The table below lists the defect formation energy and maximum shift of a host atom of 7 point defects in crystals that contain tellurium, as calculated with SevenNet-l3i5 in SevenNet.

```
crystal    crystal structure                                               defect  defect formation energy (eV)  max. shift of a host atom (Å)
TeO2                P4_32_12                         Te vacancy, cell of 23 atoms                         4.955                           1.06
RuTeSe                Pmn2_1                    Se interstitial, cell of 25 atoms                         1.716                           1.19
PdTe               NiAs type                    Pd interstitial, cell of 33 atoms                         1.088                           0.36
Pb3Te2S               I4/mmm  Pb vacancy (next to 4 S and 2 Te), cell of 29 atoms                         0.456                           0.31
Te                    P3_121                         Te vacancy, cell of 26 atoms                         0.347                           0.41
Zn5TeSeS3                R3m     Se-on-S antisite (site 3 of 3), cell of 30 atoms                         0.105                           0.17
Mg4TeSeS2               P3m1                  Se-on-Te antisite, cell of 32 atoms                        -0.915                           0.18
```

Of the crystals listed, the Te vacancy in TeO2 has the highest defect formation energy, at 4.955 eV, and the Se-on-Te antisite in Mg4TeSeS2 the lowest defect formation energy, at -0.915 eV. The maximum shift of a host atom and the defect formation energy rise together in most cases, though not in every pair of crystals.

The Se interstitial in RuTeSe departs from this trend. Its maximum shift of a host atom is larger than that of the Te vacancy in TeO2 (1.19 Å against 1.06 Å), yet its defect formation energy is lower (1.716 eV against 4.955 eV). Of the crystals in the table, 3 contain sulfur. Their mean defect formation energy is -0.118 eV, while that of the remaining crystals is 2.026 eV. Only neutral defects are treated here, and their energies are referenced to the pure elements with which atoms are exchanged.